# Results for crystals of three elements: net spin moment per atom and mean nearest-neighbour distance

I ran MS2 calculations in GPAW for 9 crystals of three elements, and the table gives the resulting net spin moment per atom and mean nearest-neighbour distance.

\begin{tabular}{lrr}
\hline
crystal & net moment per atom (μB) & mean nearest-neighbour distance (Å) \\
\hline
Fe2Co5Ni (P4/mmm) & 1.84 & 2.47 \\
MnAu2Sn (Heusler) & 1.07 & 2.86 \\
CsCuBr3 (P6\_3/mmc) & 0.20 & 2.82 \\
CeGa6Pd (P4/mmm) & 0.09 & 2.59 \\
TiTaSi (half-Heusler) & 0.85 & 2.65 \\
Mn2TeSe (P4/mmm) & 2.42 & 2.79 \\
CrCo2Ge (Heusler) & 1.00 & 2.46 \\
Fe2NiPt (P4/mmm) & 1.68 & 2.53 \\
CsCuCl3 (P6\_3/mmc) & 0.20 & 2.67 \\
\hline
\end{tabular}

At the upper end of the net spin moment per atom values is Mn2TeSe with 2.42 μB. At the lower end is CeGa6Pd with 0.09 μB. The mean nearest-neighbour distance and the net spin moment per atom vary largely independently of each other in these data.